Exercise: comparing maximum zone-centre phonon frequency without LO shift, bulk modulus and Young's modulus across crystals that contain tantalum

Let us work through a set of 9 crystals that contain tantalum. Their maximum zone-centre phonon frequency without LO shift, bulk modulus and Young's modulus were calculated with MACE at the MACE-MPA-0 level and are listed below.

| crystal | max. phonon at Γ, no LO shift (cm⁻¹) | bulk modulus (GPa) | Young's modulus (GPa) |
|---|---|---|---|
| TiTa3O8 (P2/m) | 632.7 | 216.47 | 203.23 |
| Sr2LaTaP4 (C2/m) | 281.8 | 65.20 | 94.00 |
| Ti2TaNbO8 (Pnc2) | 641.4 | 206.80 | 199.24 |
| TaCo5CuRu (Pmm2) | 228.6 | 196.41 | 226.23 |
| TaNbMo2 (Heusler) | 217.4 | 262.74 | 205.93 |
| TaAlB4 (Pmmm) | 815.0 | 278.41 | 369.66 |
| Zr3TaC4 (P-6m2) | 541.2 | 193.09 | 183.89 |
| Ta2SiC (Pmm2) | 385.7 | 184.33 | 142.48 |
| ZrTaNbRu3 (P4mm) | 188.9 | 194.81 | 133.93 |

Comparing the columns, crystals with a higher bulk modulus mostly have a higher Young's modulus as well. An exception appears with TiTa3O8 and TaCo5CuRu. Although TiTa3O8 has the higher bulk modulus (216.47 GPa against 196.41 GPa), its Young's modulus of 203.23 GPa is lower than the 226.23 GPa of TaCo5CuRu. Reading down the Young's modulus column, TaAlB4 has the highest value at 369.66 GPa, and Sr2LaTaP4 has the lowest at 94.00 GPa.